# Crystals that contain lithium and their net spin moments per atom

For 7 crystals that contain lithium, the net spin moments per atom were calculated with HSE03. The calculations were run in VASP, and the results are collected in the table below. The geometries used here come from an earlier relaxation with PBE. The mean atomic mass requires no calculation of the crystal. It is fixed by the composition.

| crystal | structure | net moment per atom (μB) | mean atomic mass (u) |
|---|---|---|---|
| Li4MnCuO4 | P2/m | 0.4 | 21.02 |
| Li4CoCuO4 | P2/m | 0.2 | 21.42 |
| LiFePO4 | Pnma | 0.6 | 22.54 |
| LiScFe2O4 | P4/mmm | 0.9 | 28.45 |
| Li2VTe2 | P-4m2 | 0.6 | 64.00 |
| Li2CrTe2 | P-4m2 | 0.8 | 64.22 |
| Li2FeTe2 | P-4m2 | 0.8 | 64.98 |

The net spin moment per atom ranges from 0.2 μB for Li4CoCuO4 to 0.9 μB for LiScFe2O4. The net spin moment per atom and the mean atomic mass tend to increase together.

The tendency does not hold for LiScFe2O4 and Li2CrTe2: LiScFe2O4 has the larger net spin moment per atom, 0.9 μB against 0.8 μB, but a lower mean atomic mass, 28.45 u against 64.22 u. Averaged over the 3 crystals that contain iron, the net spin moment per atom is 0.8 μB. The remaining crystals average 0.5 μB.